## Crystals of space group P-62m that contain phosphorus: lattice parameters a

Here are 19 crystals of space group P-62m that contain phosphorus. We calculated their lattice parameters a with PBEsol, using Quantum ESPRESSO. Everything is calculated except the mean atomic mass. That one you read off the formula.

\begin{tabular}{lrr}
\hline
crystal & mean atomic mass (u) & a (Å) \\
\hline
BaLiP & 58.4 & 7.568 \\
NaCaP & 31.3 & 7.342 \\
SrLiP & 41.8 & 7.242 \\
Zr2P & 71.1 & 7.095 \\
RuMoP & 76.0 & 7.067 \\
CaAgP & 59.6 & 6.924 \\
TaGaP & 93.9 & 6.908 \\
CaLiP & 26.0 & 6.903 \\
NbGaP & 64.5 & 6.892 \\
ZrMoP & 72.7 & 6.881 \\
HfMoP & 101.8 & 6.858 \\
VGaP & 50.5 & 6.487 \\
NiMoP & 61.9 & 6.408 \\
TiCrP & 43.6 & 6.344 \\
TiOsP & 89.7 & 6.209 \\
TaP & 106.0 & 6.141 \\
Ru2P & 77.7 & 5.973 \\
MnCuP & 49.8 & 5.964 \\
Fe2P & 47.6 & 5.713 \\
\hline
\end{tabular}

The mean atomic mass doesn't tell you much about the lattice parameter a here. They aren't related in any clear way. Which crystal has the largest lattice parameter a? That's BaLiP, at 7.568 Å. The smallest belongs to Fe2P, at 5.713 Å.